Results for crystals that contain selenium: maximum atomic spin moments

The table lists the maximum atomic spin moments of 12 crystals that contain selenium, calculated with PBE+U in VASP. Mean atomic masses are given by the formula of each crystal and are not calculated results.

| crystal | mean atomic mass (u) | max. spin moment of an atom (μB) |
|---|---|---|
| BaGdCuSe3 (Cmcm) | 99 | 6.87 |
| Gd3In2Cu5Se8 (Cm) | 92 | 6.87 |
| Ba2GdAg5Se6 (C2/m) | 103 | 6.87 |
| RbGdCdSe3 (Cmcm) | 99 | 6.87 |
| MnAg2Se2O8 (C2/c) | 43 | 4.63 |
| Ba2MnSeO6 (R-3m) | 50 | 4.50 |
| RbMnSe2O6 (P6_3mc) | 39 | 4.18 |
| Mn2Se3O9 (P6_3/m) | 35 | 4.16 |
| Co2SeO4F2 (C2/c) | 33 | 2.73 |
| NaVSe2O8 (C2/m) | 30 | 1.87 |
| VSeO4 (P2_1/c) | 32 | 1.07 |
| VZn2SeO7 (P2_1) | 34 | 0.25 |

In most cases, where the maximum atomic spin moment is larger, the mean atomic mass is higher too. NaVSe2O8 and VZn2SeO7 depart from this pattern. The maximum atomic spin moment is larger for NaVSe2O8 (1.87 μB) than for VZn2SeO7 (0.25 μB), yet the mean atomic mass of NaVSe2O8, at 30 u, is lower than the 34 u found for VZn2SeO7. Among the crystals, 3 contain vanadium. Their maximum atomic spin moments average 1.06 μB, those of the others 5.30 μB.